For 10 crystals of space group I4mm that contain oxygen, the lattice parameter a, minimum direct gap and density were computed with LDA in GPAW 26.7.0, and the results appear in the table.

```
crystal,a (Å),minimum direct gap (eV),density (g/cm³)
LuYMgO4,3.6938,3.249,7.473
LuMgScO4,3.6779,3.049,6.840
LuMgAlO4,3.6859,2.082,6.645
CdSnO2,3.7965,0.892,6.380
ZnSnO2,3.7293,1.394,5.904
WSnO5,5.2305,2.500,5.058
WSiO5,4.8810,1.764,4.804
ZrWO5,5.2280,1.304,4.486
TiWO5,5.0768,0.648,4.393
KNa2CuO2,4.2696,2.035,3.149
```

Among these crystals, WSnO5 had the largest lattice parameter a, at 5.2305 Å, and LuMgScO4 the smallest, at 3.6779 Å. Broadly, the crystals with the larger lattice parameters a were those with the lower densities. One exception was WSnO5 compared with KNa2CuO2. Its lattice parameter a was larger, at 5.2305 Å versus 4.2696 Å, but its density, at 5.058 g/cm³, was higher than the 3.149 g/cm³ of KNa2CuO2.